Volume per atom, formation energy and density of states near the Fermi level across a set of crystals that contain tin

For 14 crystals that contain tin the table gives volume per atom, formation energy and density of states near the Fermi level. The numbers were calculated with r2SCAN, run in VASP 6.6.1. The mean atomic mass is not a calculated result. It follows directly from the formula.

| crystal | structure | volume per atom (Å³) | formation energy (eV/atom) | mean atomic mass (u) | DOS within 0.2 eV of the Fermi level (states/eV per atom) |
|---|---|---|---|---|---|
| Ca2NbSnO6 | I4/m | 12.72 | -2.7031 | 39 | 0.61 |
| HfSi2SnC2 | Imm2 | 14.85 | -0.0254 | 63 | 0.16 |
| Cu2AgSn | Pm | 15.78 | 0.0797 | 88 | 0.23 |
| NiAuPd4Sn2 | Pmmm | 15.92 | -0.3323 | 115 | 0.46 |
| TiGeSnC | P3m1 | 18.59 | 0.4736 | 63 | 0.67 |
| NiPd2Sn4 | Cm | 19.76 | -0.3339 | 107 | 0.36 |
| Cd4SnSe3S2 | R-3m | 22.74 | -0.6134 | 87 | 0.10 |
| Si3Ge3Sn2 | Cm | 24.50 | 0.1138 | 67 | 0.02 |
| Cd3SnTe2Se2 | Pmmm | 26.57 | -0.4550 | 109 | 0.15 |
| CdSnPb | Fmmm | 27.47 | 0.1134 | 146 | 0.42 |
| GeSn | Imm2 | 28.84 | 0.0581 | 96 | 0.06 |
| LaSnPb2 | P4/mmm | 29.38 | -0.5602 | 168 | 0.61 |
| CaSn | Cmcm | 30.42 | -0.7492 | 79 | 0.42 |
| SnPb3 | P-4m2 | 40.30 | 0.1459 | 185 | 0.21 |

Plot volume per atom against density of states near the Fermi level for this set and you get a scatter without an obvious trend. The density of states near the Fermi level spans from Si3Ge3Sn2, at 0.02 states/eV per atom, to TiGeSnC, at 0.67 states/eV per atom.